The table below holds calculated values of c-axis Drude plasma energy, basal-plane phonon-limited resistivity at 300 K and basal-plane product of resistivity and mean free path for 6 crystals of space group P4/nmm. All of them come from r2SCAN runs in the unnamed code.

| crystal | c-axis Drude plasma energy (eV) | basal-plane phonon-limited resistivity at 300 K (μΩ cm) | basal-plane product of resistivity and mean free path (×10⁻¹⁶ Ω m²) |
|---|---|---|---|
| TaNbN | 2.679 | 17.4 | 7.099 |
| TiCuW | 3.392 | 11.7 | 9.999 |
| ZrTaN | 4.600 | 19.2 | 10.153 |
| TaSiP | 2.604 | 39.1 | 32.452 |
| TaSiAs | 3.077 | 42.1 | 34.547 |
| TaSiSb | 2.358 | 25.5 | 38.681 |

The basal-plane phonon-limited resistivity at 300 K peaks at 42.1 μΩ cm for TaSiAs and bottoms out at 11.7 μΩ cm for TiCuW. In most pairs of crystals, the one with the larger basal-plane product of resistivity and mean free path also has the higher basal-plane phonon-limited resistivity at 300 K. TiCuW breaks the pattern relative to TaNbN. Its basal-plane product of resistivity and mean free path is larger (9.999 ×10⁻¹⁶ Ω m² against 7.099 ×10⁻¹⁶ Ω m²), and still its basal-plane phonon-limited resistivity at 300 K is lower (11.7 μΩ cm against 17.4 μΩ cm).